### Crystals that contain germanium compared by maximum zone-centre phonon frequency without LO shift and Debye temperature

Using UPET 0.3.1 at the PET-OMat-S level, we computed the maximum zone-centre phonon frequency without LO shift and Debye temperature of 16 crystals that contain germanium. The table collects these results.

```
crystal      structure  max. phonon at Γ, no LO shift (cm⁻¹)  elastic Debye temperature (K)
Ni2Ir2Si3Ge         Pm                                 407.3                          370.8
TiWGe            P-62m                                 302.2                          344.7
AuPdGe2         Pmn2_1                                 196.1                          195.1
Fe5GeB2         I4/mcm                                 589.8                          537.5
LaMnCrGe2        I-4m2                                 267.1                          342.2
ZnBeGe2N4          I-4                                 723.9                          690.1
GeTe               R3m                                 146.9                          197.0
CoNi2Si3Ge3      I-4m2                                 318.9                          331.6
Ni2SiGe         Pmn2_1                                 384.3                          405.6
ThPt2Ge2        P4/nmm                                 242.5                          168.2
Ta2W2Si7Ge        Imm2                                 377.9                          518.9
MnPtSiGe          P2_1                                 394.9                          315.0
Mg2GeSnN4           Pc                                 691.1                          553.6
PdPtGe           I-4m2                                 214.7                          233.7
Hf2SiGeO8         Cmm2                                 815.6                          600.4
Ti3WSi2Ge2          Pm                                 393.4                          380.5
```

- Crystals with a higher maximum zone-centre phonon frequency without LO shift mostly have a higher Debye temperature as well, although this is a tendency rather than a strict rule.
- Compare Ni2Ir2Si3Ge with Ta2W2Si7Ge. Although Ni2Ir2Si3Ge has the higher maximum zone-centre phonon frequency without LO shift of the two (407.3 cm⁻¹ against 377.9 cm⁻¹), its Debye temperature of 370.8 K is lower than the 518.9 K of Ta2W2Si7Ge.
- The maximum zone-centre phonon frequency without LO shift is highest for Hf2SiGeO8, at 815.6 cm⁻¹, and lowest for GeTe, at 146.9 cm⁻¹.